# Calculated ionisation energy, electron affinity and band gap of sheets that contain hydrogen

Listed are 6 sheets that contain hydrogen with their ionisation energy, electron affinity and band gap, each calculated with LDA in Quantum ESPRESSO. The geometries come from an earlier relaxation with r2SCAN+D3(BJ).

| crystal | form | ionisation energy (eV) | electron affinity (eV) | band gap (eV) |
|---|---|---|---|---|
| LiHO | 5 layers | 5.1 | 1.2 | 3.918 |
| ScHO2 | 2 layers | 5.6 | 1.3 | 4.250 |
| AlHO2 | 2 layers | 5.9 | 1.4 | 4.488 |
| ZnCdH4O4 | single layer | 4.3 | 2.1 | 2.208 |
| CdH2O2 | 4 layers | 4.4 | 2.8 | 1.692 |
| SiH | 5 layers | 5.2 | 3.3 | 1.897 |

Of the crystals listed, AlHO2 has the highest ionisation energy, at 5.9 eV, and ZnCdH4O4 the lowest ionisation energy, at 4.3 eV. The band gap and the ionisation energy tend to increase together across the table. An exception is LiHO: its band gap is larger than that of SiH (3.918 eV against 1.897 eV), yet its ionisation energy is lower (5.1 eV against 5.2 eV).